**Calculated change in volume per atom and distance to the site's neighbours of point defects in crystals that contain oxygen**

The table lists 7 point defects in crystals that contain oxygen with their change in volume per atom and distance to the site's neighbours. All values were calculated with MACE-MPA-0+D3(BJ) in MACE 0.3.16.

| crystal | crystal structure | defect | change in volume (%) | mean distance to neighbours (Å) |
|---|---|---|---|---|
| LiO | P6_3/mmc | K-doped, cell of 32 atoms | 8.82 | 2.2941 |
| BiVO4 | I4_1/a | 6.25% Cl | 4.44 | 2.3643 |
| AlGaO3 | R3 | Pb-doped, cell of 40 atoms | 3.61 | 2.1752 |
| AlGa3O6 | R3 | 16.7% Ge | 0.71 | 1.9645 |
| ZrO2 | P4_2/nmc | Mn-doped, cell of 24 atoms | 0.38 | 1.9499 |
| GeSnO4 | Cmmm | N-doped, cell of 24 atoms | 0.34 | 1.9598 |
| ScGaO3 | R3c | Si-doped, cell of 40 atoms | −1.84 | 1.8376 |

Crystals with a larger change in volume per atom mostly have a larger distance to the site's neighbours as well. K-doped LiO and BiVO4 with 6.25% Cl go against this. K-doped LiO has a larger change in volume per atom (8.82 % against 4.44 %), yet its distance to the site's neighbours is smaller (2.2941 Å against 2.3643 Å). The distance to the site's neighbours ranges from 1.8376 Å for Si-doped ScGaO3 to 2.3643 Å for BiVO4 with 6.25% Cl.